Films with (101) faces: electron affinity and band gap

The table below lists the calculated electron affinity and band gap of 13 films with (101) faces. All values were obtained with r2SCAN in VASP 6.6.1. Structural relaxation had been done separately, with PBEsol, prior to the calculations reported here.

```
crystal,crystal structure,film,electron affinity (eV),band gap (eV)
GeO2(101),rutile,9.7 Å,5.43,2.3
BaRu2As2(101),I4/mmm,3.9 Å,4.18,0.2
LaBiSe2O(101),P4/nmm,7.9 Å,4.10,0.3
InTe(101),I4/mcm,5.4 Å,4.02,0.7
NaGaTe2(101),I4/mcm,10.4 Å,3.97,1.2
BaZn2As2(101),–,"12 Å, As at the surface",3.92,0.7
Sc2BiSeBrO3(101),–,"7 Å, Se at the surface",3.58,2.9
InTlSe2(101),I4/mcm,10.4 Å,3.44,1.6
Bi2SeO2(101),I4/mmm,11.1 Å,2.99,1.8
Sc2BiBrO4(101),P4/mmm,10.8 Å,2.73,3.0
HfO2(101),P4_2/nmc,8.8 Å,2.33,4.8
Zr4HfO10(101),I4/m,8.5 Å,2.18,4.4
BaSrCl4(101),P4/mmm,12.3 Å,1.61,5.8
```

The largest electron affinity in the table belongs to GeO2(101), at 5.43 eV, and the smallest to BaSrCl4(101), at 1.61 eV. There is a general tendency for the electron affinity to be smaller in crystals whose band gap is larger. An exception is found in GeO2(101) and BaZn2As2(101). The band gap is 2.3 eV for GeO2(101) and 0.7 eV for BaZn2As2(101), so GeO2(101) has the larger band gap, while its electron affinity, 5.43 eV, is larger than that of BaZn2As2(101), 3.92 eV.